## Computed volume per atom and density for a set of crystals that contain copper

For 11 crystals that contain copper, the volume per atom and density were computed with PBE+U. The program used was SIESTA 5.4.2. The table summarises the results. The mean atomic mass given in the table is not a result of the calculations. It follows directly from the chemical formula.

| crystal | structure | mean atomic mass (u) | volume per atom (Å³) | density (g/cm³) |
|---|---|---|---|---|
| CuPb2BrO2 | R-3m | 98 | 23.191 | 7.039 |
| Sr2CuBrO2 | R-3m | 58 | 22.702 | 4.275 |
| CuAg3O2 | R-3m | 70 | 17.469 | 6.641 |
| La2AlCu3O6 | C2/m | 49 | 15.465 | 5.292 |
| CuPb2H4Cl2O4 | P4mm | 47 | 15.135 | 5.206 |
| Cu2O | Pn-3m | 48 | 13.607 | 5.821 |
| LaAl2Cu3O6 | C2/m | 40 | 12.678 | 5.234 |
| Ga2InCuO4 | P-6m2 | 48 | 12.461 | 6.360 |
| AlInCu2O4 | C2/m | 42 | 12.414 | 5.566 |
| AlCuW2O8 | P2 | 49 | 10.851 | 7.476 |
| AlCuO2 | R-3m | 31 | 10.355 | 4.912 |

Broadly speaking, the mean atomic mass increases with the volume per atom in this set, so that a larger volume per atom generally means a higher mean atomic mass. Not every crystal fits this picture. For CuPb2H4Cl2O4 the volume per atom is 15.135 Å³, which is larger than the 10.851 Å³ of AlCuW2O8, but for AlCuW2O8 the mean atomic mass is 49 u, and that of CuPb2H4Cl2O4, 47 u, is lower. Among these crystals, the volume per atom is largest for CuPb2BrO2 and smallest for AlCuO2, with values of 23.191 Å³ and 10.355 Å³ respectively.